We computed the density of states near the Fermi level and work function of 15 films with (100) faces with r2SCAN in the unnamed code. The values are listed below. All structures were taken from an earlier relaxation with PBEsol.

| crystal | crystal structure | film | DOS within 0.2 eV of the Fermi level (states/eV per atom) | work function (eV) |
|---|---|---|---|---|
| WGeSn(100) | C2/m | 13.0 Å | 0.56 | 4.50 |
| InAgSe2(100) | P4/nmm | 3.9 Å | 0.16 | 4.37 |
| VIr3(100) | I4/mmm | 7.6 Å | 0.89 | 5.02 |
| LiSc(100) | P4/nmm | 8.0 Å | 1.12 | 2.96 |
| VReSi4(100) | C2/m | 19.1 Å | 0.29 | 4.56 |
| Ni3Pd5Ir2Ge10(100) | – | 9 Å, Ir at the surface | 0.46 | 4.81 |
| Ti5NbN6(100) | C2/m | 13.5 Å | 0.38 | 3.18 |
| NiRhAs(100) | P4/nmm | 7.1 Å | 0.56 | 4.83 |
| Mn2Fe2Co(100) | C2/m | 11.5 Å | 0.80 | 4.08 |
| Co2Ni3Pd5Ge10(100) | – | 9 Å, Co at the surface | 0.49 | 4.67 |
| Fe2Ni(100) | C2/m | 12.3 Å | 0.68 | 4.93 |
| Ni3Pd5Pt2Ge10(100) | – | 9 Å, Pt at the surface | 0.41 | 4.84 |
| ZrAl3(100) | I4/mmm | 6.0 Å | 0.63 | 4.37 |
| Nb5V2(100) | C2/m | 9.3 Å | 1.10 | 3.85 |
| PdPt4(100) | C2/m | 12.0 Å | 1.66 | 5.54 |

We find no clear connection between the work function and the density of states near the Fermi level for these crystals. The work function ranges from 2.96 eV for LiSc(100) to 5.54 eV for PdPt4(100). The mean work function is 4.96 eV for the 4 crystals that contain palladium and 4.24 eV for all other entries.